# Results for crystals of space group R3: band gaps

For 11 crystals of space group R3, the band gaps were calculated in VASP at the LAK level and are listed in the table. Structures come from an earlier relaxation with PBE. The mean atomic mass is not a calculated result. It follows from the formula.

<table>
<tr><th>crystal</th><th>band gap (eV)</th><th>mean atomic mass (u)</th></tr>
<tr><td>Li2TaOsO6</td><td>0.9</td><td>48.1</td></tr>
<tr><td>TaNbH2O6</td><td>3.0</td><td>37.2</td></tr>
<tr><td>ScFeBi2O6</td><td>2.1</td><td>61.5</td></tr>
<tr><td>NaLiTaNbS6</td><td>1.3</td><td>49.6</td></tr>
<tr><td>Ta3Nb3HgSn</td><td>0.0</td><td>142.6</td></tr>
<tr><td>Co3PtSi4</td><td>0.0</td><td>60.5</td></tr>
<tr><td>Al3InO6</td><td>4.5</td><td>29.2</td></tr>
<tr><td>Cd2WGeO6</td><td>1.7</td><td>57.7</td></tr>
<tr><td>Pt3PO4F3</td><td>1.0</td><td>67.0</td></tr>
<tr><td>GaIn3O6</td><td>2.0</td><td>51.0</td></tr>
<tr><td>MgZnSi2O6</td><td>5.3</td><td>24.2</td></tr>
</table>

The 8 crystals that contain oxygen have a mean band gap of 2.6 eV, the others one of 0.4 eV. Sorting by mean atomic mass roughly reverses the order by band gap: a higher mean atomic mass mostly goes with a smaller band gap. An exception appears with ScFeBi2O6, whose mean atomic mass of 61.5 u exceeds that of Li2TaOsO6 (48.1 u). Its band gap, 2.1 eV, is nevertheless larger than that of Li2TaOsO6, 0.9 eV.